Overview of volume per atom and bulk modulus in crystals of space group Amm2

The values below are volume per atom and bulk modulus of 20 crystals of space group Amm2, computed with SevenNet-l3i5 as implemented in SevenNet 0.13.0.

```
crystal        volume per atom (Å³)  bulk modulus (GPa)
K4Ag2SbAs                      33.2                  16
In4SbP3                        28.9                  46
Rb3KNiHgO4                     24.0                  26
Mg14SiPb                       22.7                  37
Y3BiSe2O4                      18.4                  79
NiCu4Au3Sn4                    18.0                  98
TaNbW2Mo2                      16.7                 255
Zr3Cu2Pd2Si2                   16.4                 142
TiTaAl4                        16.1                 124
ZrTaSi4                        15.8                 155
TaNbSi4                        15.2                 173
Pd4Pt2Si2Ge                    15.0                 169
HfTiNbVSi8                     14.8                 158
HfCo3Ir3As4                    14.5                 210
ScTaPb2O6                      14.2                 100
NiPd3Pt2Si3                    14.1                 191
TaNb2Co3SiGe2                  14.1                 205
K2NaLiTa4O12                   12.9                 151
Co2NiPt                        12.2                 220
MnCoB2                          7.9                 304
```

The volume per atom generally runs against the bulk modulus: a higher bulk modulus mostly comes with a smaller volume per atom. The tendency does not hold for TaNbW2Mo2 and K2NaLiTa4O12. With 255 GPa against 151 GPa, TaNbW2Mo2 leads in bulk modulus, while its volume per atom of 16.7 Å³ is larger than the 12.9 Å³ of K2NaLiTa4O12. Averaged over the 4 crystals that contain cobalt, the bulk modulus is 235 GPa, compared with 120 GPa for the rest. The highest bulk modulus in the table belongs to MnCoB2 (304 GPa), the lowest to K4Ag2SbAs (16 GPa).